I calculated the effective hole mass and formation energy of 9 crystals that contain oxygen with PBE in GPAW 26.7.0 and list the results in the table below. The mean atomic mass is taken from the formula of each crystal and does not come from the computations.

| crystal | structure | mean atomic mass (u) | hole mass (mₑ) | formation energy (eV/atom) |
|---|---|---|---|---|
| PbZrO3 | Amm2 | 69.28 | 0.61 | -2.48 |
| Na6AgAuO2 | Fm-3m | 47.48 | 0.46 | -0.75 |
| La2CrAlO6 | R-3 | 45.28 | 2.76 | -3.00 |
| TiWO5 | Pmn2_1 | 44.53 | 2.36 | -2.44 |
| Na2TaSbO6 | P2_1/c | 44.47 | 2.97 | -2.09 |
| ZrHfSi2N4O2 | P1 | 41.39 | 1.40 | -1.69 |
| ZrHfTiSiO8 | I-4m2 | 39.47 | 4.63 | -3.12 |
| MgZn3O4 | P3m1 | 35.56 | 0.81 | -1.71 |
| Al2SiO5 | P-1 | 20.26 | 2.57 | -2.85 |

Crystals with a larger effective hole mass tend to have a lower formation energy. Compare Na2TaSbO6 and PbZrO3. The effective hole mass of Na2TaSbO6 is larger (2.97 mₑ against 0.61 mₑ), but its formation energy is higher (-2.09 eV/atom against -2.48 eV/atom), contrary to the tendency. Averaged over the 3 crystals that contain silicon, the effective hole mass is 2.87 mₑ. The remaining crystals average 1.66 mₑ.